For 8 films that contain cadmium we calculated the electron affinity, minimum direct gap and ionisation energy with PBE+D3, using GPAW 26.7.0, and the results are collected in the following table. All structures used here had first been relaxed with PBE.

| crystal | crystal structure | film | electron affinity (eV) | minimum direct gap (eV) | ionisation energy (eV) |
|---|---|---|---|---|---|
| CaCdF4(100) | Pmmn | 5.8 Å | 3.16 | 3.609 | 6.8 |
| ZnCdTe2(11-20) | P3m1 | 4.5 Å | 2.94 | 2.610 | 5.5 |
| MgZnCdTe3(11-20) | P3m1 | 6.8 Å | 3.59 | 1.816 | 5.4 |
| CdTe(10-10) | wurtzite | 4.0 Å | 3.42 | 1.880 | 5.3 |
| Cd2TeSe(11-20) | P3m1 | 6.8 Å | 3.98 | 1.644 | 5.6 |
| CdSnO3(100) | C2/m | 17.4 Å | 6.08 | 0.775 | 6.8 |
| CdHgTeSe(11-20) | R3m | 6.8 Å | 4.11 | 1.113 | 5.2 |
| CdS(10-10) | wurtzite | 14.5 Å | 4.62 | 1.335 | 6.0 |

Crystals with a larger electron affinity mostly have a smaller minimum direct gap. The tendency does not hold everywhere. Compare CaCdF4(100) and ZnCdTe2(11-20): the electron affinity is 3.16 eV for CaCdF4(100) and 2.94 eV for ZnCdTe2(11-20), while the minimum direct gap is 3.609 eV for CaCdF4(100) and 2.610 eV for ZnCdTe2(11-20), so the minimum direct gap of CaCdF4(100) is larger.